# Minimum direct gap and volume per atom of crystals that contain phosphorus

For 15 crystals that contain phosphorus, the table reports minimum direct gap and volume per atom as obtained from calculations with PBE. These calculations were carried out in GPAW 26.7.0. Unlike the other columns, the mean atomic mass comes from the formula alone.

```
crystal            minimum direct gap (eV)  volume per atom (Å³)  mean atomic mass (u)
GaP (Pa-3)                             0.2                19.522                  50.3
GaInAsP (R3m)                          0.2                25.206                  72.6
BaCd2P2 (P-3m1)                        0.7                26.064                  84.8
Ga2AsP (Pmn2_1)                        0.7                22.581                  61.3
Ga2BP3 (P3m1)                          0.7                18.082                  40.5
In3BP4 (P-43m)                         0.9                21.892                  59.9
GaP (R-3m)                             1.1                21.414                  50.3
Li5HfP3 (C2/c)                         1.1                17.797                  34.0
Sc2BeP2Se (P-6m2)                      1.3                22.457                  40.0
Al3InAs2P2 (Pmm2)                      1.3                23.485                  50.9
Al7As6P (Imm2)                         1.4                23.184                  47.8
SrPSe3 (P2_1/c)                        2.1                27.807                  71.1
AgPN2 (I-42d)                          2.6                11.326                  41.7
LuPO4 (I4_1/amd)                       5.7                11.906                  45.0
BaBPF10 (P-62m)                        7.2                15.568                  28.4
```

Of the crystals listed, SrPSe3 has the largest volume per atom, at 27.807 Å³. The smallest volume per atom belongs to AgPN2, at 11.326 Å³. Where the mean atomic mass is higher, the volume per atom is usually larger as well.

A counterexample is found in GaP (Pa-3) and Sc2BeP2Se. With 50.3 u against 40.0 u, GaP (Pa-3) has the higher mean atomic mass. With 19.522 Å³ against 22.457 Å³, its volume per atom is still smaller than that of Sc2BeP2Se. A further exception is In3BP4, which has a higher mean atomic mass than Al7As6P (59.9 u against 47.8 u). Its volume per atom, however, is smaller, at 21.892 Å³ against 23.184 Å³.